### Results for sheets that contain tin: electron affinity, band gap and ionisation energy

The table below lists electron affinity, band gap and ionisation energy for 15 sheets that contain tin, all calculated with PBEsol in VASP 6.6.1. We did not relax the structures in this step. That had already been done with PBE.

| crystal | electron affinity (eV) | band gap (eV) | ionisation energy (eV) |
|---|---|---|---|
| ZrSn3S8 | 6.0 | 0.66 | 6.62 |
| SnBrN | 5.0 | 1.33 | 6.35 |
| PtSnS4 | 4.9 | 1.19 | 6.12 |
| Sn2Se3S | 5.3 | 0.75 | 6.08 |
| GeSnSe2S2 | 5.7 | 0.27 | 5.94 |
| GeSnSe4 | 5.6 | 0.22 | 5.84 |
| TiSn2Se6 | 5.8 | 0.00 | 5.83 |
| V2Sn3O8 | 3.5 | 2.17 | 5.70 |
| PtSnSe3S | 4.7 | 0.78 | 5.51 |
| GeSnBi4Te8 | 4.4 | 0.62 | 5.05 |
| GeSnSb4Te8 | 4.3 | 0.47 | 4.82 |
| SnPbO2 | 2.2 | 2.39 | 4.63 |
| PbSnS2 | 3.2 | 1.21 | 4.40 |
| Sn2Pb2S3O | 2.6 | 1.72 | 4.32 |
| Sn4TeSeS2 | 3.6 | 0.62 | 4.22 |

The highest ionisation energy in the table belongs to ZrSn3S8, at 6.62 eV, and the lowest to Sn4TeSeS2, at 4.22 eV. In most cases a higher ionisation energy goes along with a larger electron affinity. SnBrN and TiSn2Se6 are a case where it does not hold. SnBrN has 6.35 eV for ionisation energy and TiSn2Se6 has 5.83 eV, yet the electron affinity of SnBrN is smaller, at 5.0 eV against 5.8 eV.